# Electron affinity, ionisation energy and minimum direct gap of sheets that contain bromine

We calculated the electron affinity, ionisation energy and minimum direct gap of 9 sheets that contain bromine with LDA, using GPAW, and list them in the table. Before these calculations, the structures were relaxed with rev-vdW-DF2, which is not the method used for the values themselves.

| crystal | form | electron affinity (eV) | ionisation energy (eV) | minimum direct gap (eV) |
|---|---|---|---|---|
| CdPbBr4 | 2 layers | 4.1 | 6.84 | 3.0 |
| Al2InTlBr8 | 2 layers | 4.2 | 6.43 | 2.2 |
| PbBr2 | 3 layers | 4.7 | 7.05 | 2.4 |
| MoBr2O2 | 2 layers | 5.9 | 6.81 | 1.0 |
| GaSBr | single layer | 5.3 | 6.56 | 1.4 |
| InBr | single layer | 2.9 | 5.30 | 2.4 |
| AlTlBr4 | single layer | 4.0 | 6.54 | 3.0 |
| GePbPBr | single layer | 4.8 | 5.47 | 0.9 |
| SnPbBr4 | single layer | 4.6 | 6.75 | 2.6 |

At 5.9 eV, the electron affinity of MoBr2O2 is the largest in the table. At the other end stands InBr, whose electron affinity of 2.9 eV is the smallest. On the whole, the electron affinity is smaller where the minimum direct gap is larger, although the rule is not strict. CdPbBr4 and InBr provide a counterexample. The minimum direct gap of CdPbBr4 is larger (3.0 eV against 2.4 eV), but the electron affinity of CdPbBr4 is larger (4.1 eV against 2.9 eV).